For 7 crystals of space group Pm-3m that contain caesium, the table gives band gaps. The values come from PBEsol calculations run in the unnamed plane-wave code. Mean atomic masses come straight from the formulas, not from the calculations.

| crystal | band gap (eV) | mean atomic mass (u) |
|---|---|---|
| Cs3AuS | 1.0 | 125.55 |
| CsCaH3 | 2.9 | 35.20 |
| CsH | 2.5 | 66.96 |
| CsHgF3 | 0.5 | 78.10 |
| CsGeBr3 | 0.3 | 89.05 |
| CsSnBr3 | 0.2 | 98.27 |
| Cs | 0.0 | 132.91 |

Of all entries, CsCaH3 has the largest band gap (2.9 eV) and Cs the smallest (0.0 eV). As a rule, the entries with a higher mean atomic mass are those with a smaller band gap. Cs3AuS and CsGeBr3 go against this: Cs3AuS has the higher mean atomic mass of the two (125.55 u against 89.05 u), yet its band gap is larger, 1.0 eV against 0.3 eV.